# Crystals of three elements, elastic constant C33, elastic constant C13 and longitudinal speed of sound

I calculated the elastic constant C33, elastic constant C13 and longitudinal speed of sound of 11 crystals of three elements with PET-OMat-S in UPET 0.3.1, and the table below lists the results. Unlike the other columns, the mean atomic mass is not computed but read off the formula.

| crystal | structure | C33 (GPa) | C13 (GPa) | mean atomic mass (u) | longitudinal speed of sound (km/s) |
|---|---|---|---|---|---|
| Al2RhRu | P4/mmm | 327 | 126.8 | 64.5 | 6.6 |
| WMoN2 | P4/mmm | 595 | 256.3 | 77.0 | 6.2 |
| Al2B3As5 | R3m | 222 | 49.2 | 46.1 | 6.2 |
| B6Sb5As | P3m1 | 239 | 34.7 | 62.4 | 6.0 |
| AlInP2 | P-4m2 | 102 | 54.1 | 50.9 | 5.8 |
| TiMoGe | P-62m | 212 | 122.7 | 72.1 | 5.8 |
| Ni2CuPt | P3m1 | 307 | 119.6 | 94.0 | 4.8 |
| CoCu2Pt | P4mm | 194 | 144.6 | 95.3 | 4.6 |
| BaCu2S2 | I4/mmm | 117 | 43.6 | 65.7 | 4.5 |
| NaIrS2 | P-3m1 | 91 | 36.2 | 69.8 | 4.4 |
| MnFeSb | P-62m | 103 | 89.4 | 77.5 | 3.9 |

Al2RhRu has the highest longitudinal speed of sound in the table (6.6 km/s), and MnFeSb has the lowest longitudinal speed of sound (3.9 km/s). I see a tendency for the longitudinal speed of sound to be higher where the elastic constant C33 is higher. Compare CoCu2Pt and AlInP2. The elastic constant C33 of CoCu2Pt is higher (194 GPa against 102 GPa), and still its longitudinal speed of sound is lower (4.6 km/s against 5.8 km/s). Ni2CuPt and Al2B3As5 likewise do not fit. I get a higher elastic constant C33 for Ni2CuPt (307 GPa) than for Al2B3As5 (222 GPa), and still the longitudinal speed of sound of Ni2CuPt (4.8 km/s) is lower than that of Al2B3As5 (6.2 km/s). The 3 crystals that contain aluminium have a mean longitudinal speed of sound of 6.2 km/s, the others one of 5.0 km/s. Similar elastic constant C33, different longitudinal speed of sound: AlInP2 has 102 GPa and 5.8 km/s, MnFeSb has 103 GPa and 3.9 km/s.